The following table gives shear modulus, Poisson's ratio and mean nearest-neighbour distance for 9 crystals that contain carbon. The values were obtained from MACE-MPA-0 calculations performed with MACE.

```
crystal,shear modulus (GPa),Poisson's ratio,mean nearest-neighbour distance (Å)
Al2CS (P-4m2),58.6,0.283,2.07
In2Fe9GeC3 (P-3m1),99.0,0.298,2.08
NbVC (P3m1),68.3,0.364,2.09
Ti5NbC2N2 (C2),107.1,0.291,2.10
Mn6ZnHgCN (P4/mmm),75.2,0.257,2.11
Al2Co6C (P4/mmm),87.9,0.309,2.14
Nb2W3C2N3 (P-6m2),113.0,0.344,2.19
Ta2Nb3C2N3 (Amm2),129.1,0.328,2.24
ZrNbC2 (P4/nmm),179.9,0.243,2.26
```

Mean nearest-neighbour distance and shear modulus broadly go together in this set, with a larger mean nearest-neighbour distance usually matched by a higher shear modulus. The tendency does not hold for Mn6ZnHgCN and In2Fe9GeC3. Although Mn6ZnHgCN has a larger mean nearest-neighbour distance (2.11 Å, against 2.08 Å for In2Fe9GeC3), its shear modulus of 75.2 GPa is lower than the 99.0 GPa of In2Fe9GeC3. The shear modulus ranges from 58.6 GPa for Al2CS to 179.9 GPa for ZrNbC2.